## Calculated formation energy and density for crystals that contain lanthanum

The table below lists the formation energy and density of 6 crystals that contain lanthanum. All values were calculated with LDA in Quantum ESPRESSO.

<table>
<tr><th>crystal</th><th>structure</th><th>formation energy (eV/atom)</th><th>density (g/cm³)</th></tr>
<tr><td>LaFeO3</td><td>cubic perovskite</td><td>−2.7784</td><td>7.54</td></tr>
<tr><td>LaTaO4</td><td>P2/c</td><td>−3.5939</td><td>8.03</td></tr>
<tr><td>LaScAl4</td><td>F-43m</td><td>−0.4520</td><td>4.16</td></tr>
<tr><td>LaAl2</td><td>cubic Laves</td><td>−0.5112</td><td>5.02</td></tr>
<tr><td>LaSnPb2</td><td>P4/mmm</td><td>−0.5621</td><td>10.18</td></tr>
<tr><td>La4Sb3As</td><td>Pm-3m</td><td>−1.3029</td><td>6.54</td></tr>
</table>

Among these crystals, the formation energy is highest for LaScAl4, where it reaches −0.4520 eV/atom. It is lowest for LaTaO4, at −3.5939 eV/atom. In this table, a higher density mostly comes with a lower formation energy. We should read this as a tendency, since not every pair of crystals follows it. LaSnPb2 does not follow this pattern. Its density of 10.18 g/cm³ is higher than the 7.54 g/cm³ of LaFeO3, yet its formation energy, −0.5621 eV/atom, is higher than that of LaFeO3 (−2.7784 eV/atom).